## Calculated band gaps for crystals that contain indium

For this report, 17 crystals that contain indium were studied. Their band gaps, as calculated with PBEsol+D3(BJ) in SIESTA 5.4.2, are shown in the table. The crystal structures used here had been relaxed beforehand with a different method, PBE+D3(BJ). The mean atomic mass in the table is not a result of the calculations. It follows directly from the formula of each crystal.

| crystal | structure | band gap (eV) | mean atomic mass (u) |
|---|---|---|---|
| InBiTe3 | C2/m | 0.000 | 141.3 |
| InTe | R3m | 0.176 | 121.2 |
| In4Te2SeS | P3m1 | 0.180 | 103.2 |
| In8Te2Se5S | Pm | 0.211 | 100.0 |
| InSe | R3m | 0.256 | 96.9 |
| GaIn3Se4 | P3m1 | 0.269 | 91.3 |
| In8TeSe6S | R3m | 0.276 | 97.0 |
| Ga3InTeSe3 | P3m1 | 0.326 | 86.1 |
| GaInSe2 | P-3m1 | 0.368 | 85.6 |
| Ga3In3TeSe5 | Cm | 0.395 | 89.7 |
| In8Te2Se3S3 | Pm | 0.411 | 94.2 |
| Ga3In3Se4S2 | Cm | 0.512 | 77.8 |
| In2B4P3N3 | Amm2 | 0.540 | 34.0 |
| Ga3In9TeSe6S5 | P31m | 0.544 | 83.5 |
| In6TeSe4S | Cm | 0.657 | 97.0 |
| GaInSeS | Cm | 0.681 | 73.9 |
| GaInS2 | P-3m1 | 0.968 | 62.2 |

As a rough trend, the mean atomic mass is lower for crystals whose band gap is larger. In6TeSe4S and GaInSe2 go against this tendency. In6TeSe4S has the larger band gap of the two (0.657 eV against 0.368 eV), but its mean atomic mass (97.0 u) is higher than that of GaInSe2 (85.6 u).

In8Te2Se3S3 and Ga3InTeSe3 also go against the tendency. Although In8Te2Se3S3 has a larger band gap than Ga3InTeSe3, at 0.411 eV versus 0.326 eV, the mean atomic mass of In8Te2Se3S3 is higher, with 94.2 u against 86.1 u for Ga3InTeSe3. Taking only the 8 crystals that contain gallium, the mean band gap comes out as 0.508 eV, compared with 0.301 eV for the remaining ones. Looking at the band gap, the two ends of the range are GaInS2 with 0.968 eV and InBiTe3 with 0.000 eV. In2B4P3N3 and Ga3In9TeSe6S5 are almost equal in band gap, at 0.540 eV and 0.544 eV, yet they differ clearly in mean atomic mass, which is 34.0 u for In2B4P3N3 and 83.5 u for Ga3In9TeSe6S5.